Crystals that contain sulfur: formation energy and band gap

This memo reports formation energy and band gap for 10 crystals that contain sulfur. All values come from rev-vdW-DF2 calculations in Quantum ESPRESSO.

| crystal | structure | formation energy (eV/atom) | band gap (eV) |
|---|---|---|---|
| SbS2 | C2/m | -0.332 | 0.92 |
| Ge4Se3S | Pmc2_1 | -0.287 | 0.77 |
| Al4TeSe2S | P3m1 | -0.678 | 0.67 |
| ZrPtS4 | P-3m1 | -1.099 | 0.36 |
| TiSn3SeS7 | P3m1 | -0.698 | 0.21 |
| ReWTe3S | P3m1 | -0.010 | 0.00 |
| Re2TeSe2S | P3m1 | -0.067 | 0.00 |
| ReMoTe3S | P3m1 | -0.112 | 0.00 |
| Au2WS4 | C2/m | -0.176 | 0.00 |
| GePbCS | R3m | 0.406 | 0.00 |

The 3 crystals that contain rhenium have a mean band gap of 0.00 eV, the others 0.42 eV. Crystals with a larger band gap mostly have a lower formation energy. Compare SbS2 and ZrPtS4. The band gap of SbS2 is larger, 0.92 eV against 0.36 eV, yet its formation energy of -0.332 eV/atom is higher than the -1.099 eV/atom of ZrPtS4. We see a further exception in Ge4Se3S versus TiSn3SeS7. The band gap of Ge4Se3S is larger (0.77 eV against 0.21 eV for TiSn3SeS7), and still the formation energy of Ge4Se3S is higher, at -0.287 eV/atom against -0.698 eV/atom.